The table below lists the volume per atom and density of 18 crystals of space group P-3m1, which I calculated with EAM in LAMMPS. The mean atomic mass column comes straight from the formula, not from the calculations.

| crystal | mean atomic mass (u) | volume per atom (Å³) | density (g/cm³) |
|---|---|---|---|
| Au5Mo | 180 | 17.28 | 17.31 |
| FePt5 | 172 | 14.31 | 19.94 |
| W2Mo | 155 | 15.88 | 16.16 |
| Ta3Cu2 | 134 | 16.24 | 13.70 |
| Ag3Au | 130 | 16.99 | 12.72 |
| AuMo2 | 130 | 16.49 | 13.06 |
| TaMo2 | 124 | 16.29 | 12.67 |
| Co3Pt2 | 113 | 12.90 | 14.59 |
| Cu2Pt | 107 | 12.45 | 14.33 |
| Al3Pt2 | 94 | 16.40 | 9.54 |
| CuPd | 85 | 13.64 | 10.35 |
| ZrTi | 70 | 20.59 | 5.61 |
| Co6Pd | 66 | 11.78 | 9.26 |
| NiCu5 | 63 | 11.67 | 8.93 |
| Co3Cu2 | 61 | 12.90 | 7.82 |
| Co3Ni2Cu | 60 | 11.17 | 8.86 |
| FeCo3 | 58 | 11.21 | 8.62 |
| AlNi2 | 48 | 10.86 | 7.36 |

Sorting by volume per atom roughly sorts by mean atomic mass too, since larger volumes per atom tend to come with higher mean atomic masses. One pair that does not fit is ZrTi (volume per atom 20.59 Å³, mean atomic mass 70 u) and FePt5 (volume per atom 14.31 Å³, mean atomic mass 172 u). The volume per atom of ZrTi is larger, and still its mean atomic mass is lower.

Of all entries, ZrTi comes out with the largest volume per atom (20.59 Å³). The smallest volume per atom is that of AlNi2, at 10.86 Å³. Taking only the 3 crystals that contain nickel, I get a mean volume per atom of 11.23 Å³, against 15.02 Å³ for all other entries.